This table summarises the transverse speed of sound, estimated Vickers hardness and lattice parameter a of 15 crystals of space group P3m1 that contain antimony. The values are not measured but were calculated with PBEsol in the unnamed code.

```
crystal,transverse speed of sound (km/s),estimated Vickers hardness (GPa),a (Å)
InB2SbP2,3.07,7,3.652
Ga6SbP5,3.06,6,3.909
Al6SbAs3P2,3.31,6,4.007
AlGaSbP,2.93,6,4.075
Ga4B2Sb3As3,2.42,5,3.970
GaAlSb2,2.44,4,4.325
Ga5InSb6,2.23,4,4.356
Al2GaInSb4,2.27,4,4.395
AlIn2Sb2P,2.24,4,4.374
AlGa2InSb4,2.17,4,4.392
In6SbAs5,2.08,4,4.356
InAlSb2,2.18,4,4.480
In2SbP,2.10,4,4.380
Al2In4Sb5P,2.11,3,4.436
In3Sb2P,2.01,3,4.458
```

Crystals with a higher estimated Vickers hardness tend, on the whole, to have a smaller lattice parameter a. One departure concerns AlGaSbP and Ga4B2Sb3As3. With an estimated Vickers hardness of 6 GPa, AlGaSbP exceeds Ga4B2Sb3As3 (5 GPa), while its lattice parameter a, at 4.075 Å, is larger than that of Ga4B2Sb3As3, at 3.970 Å.